Here are the Debye temperature, mean nearest-neighbour distance and Young's modulus of 8 crystals that contain germanium. None of these values is taken from experiment: each comes from my own vdW-DF-C09 calculation in SIESTA 5.4.2.

```
crystal                elastic Debye temperature (K)  mean nearest-neighbour distance (Å)  Young's modulus (GPa)
GePb3C2 (Imm2)                                209.22                               2.4056                   72.1
Ge3Te2Se (P3m1)                               271.87                               2.8219                   86.4
LiGaGe (half-Heusler)                         362.10                               2.6026                   92.5
ScZnGe (P-62m)                                333.81                               2.6239                  103.6
Si2GeSn (P-4m2)                               365.76                               2.4932                  107.0
Ge3C (P3m1)                                   378.45                               2.1450                  121.2
SiGe (zinc blende)                            449.66                               2.4221                  135.1
MgGeN2 (R-3m)                                 829.74                               2.1026                  364.5
```

In this table MgGeN2 has the highest Debye temperature, 829.74 K, and GePb3C2 the lowest, 209.22 K. In most cases, the crystal with the higher Debye temperature also has the higher Young's modulus. The tendency does not hold for LiGaGe and ScZnGe: although the Debye temperature of LiGaGe (362.10 K) is higher than that of ScZnGe (333.81 K), the Young's modulus of LiGaGe (92.5 GPa) is lower than that of ScZnGe (103.6 GPa).